Calculation results for crystals that contain platinum, Young's modulus and maximum atomic spin moment

This table holds calculated Young's modulus and maximum atomic spin moment for 7 crystals that contain platinum. The method was PBEsol, run in the unnamed plane-wave code.

| crystal | structure | Young's modulus (GPa) | max. spin moment of an atom (μB) |
|---|---|---|---|
| MnFeNi5Pt | Pmmm | 277.90 | 3.237 |
| Fe2Ni4Pt3 | C2/m | 253.92 | 2.878 |
| Fe2Co3Pt3 | Fmmm | 288.39 | 2.867 |
| Fe5Ni4Pt | P4/mmm | 277.37 | 2.639 |
| CoNiPt4 | P4/mmm | 287.29 | 1.997 |
| VPt3 | Cu3Au type | 323.07 | 1.367 |
| Ti2Co3Pt3 | R-3m | 326.69 | 1.078 |

For Ti2Co3Pt3, the Young's modulus is 326.69 GPa. No other crystal here reaches that. At the other end stands Fe2Ni4Pt3, with 253.92 GPa. The maximum atomic spin moment tends to fall as the Young's modulus rises. It is mostly smaller where the Young's modulus is higher. MnFeNi5Pt is an exception. Its Young's modulus is higher than that of Fe2Ni4Pt3, 277.90 GPa against 253.92 GPa. Yet its maximum atomic spin moment is larger, 3.237 μB against 2.878 μB. The Young's modulus is almost equal for Fe2Co3Pt3 (288.39 GPa) and CoNiPt4 (287.29 GPa). The maximum atomic spin moment is not: 2.867 μB for Fe2Co3Pt3, 1.997 μB for CoNiPt4. Averaged over the 4 crystals that contain nickel, the Young's modulus is 274.12 GPa. Averaged over the others, it is 312.72 GPa.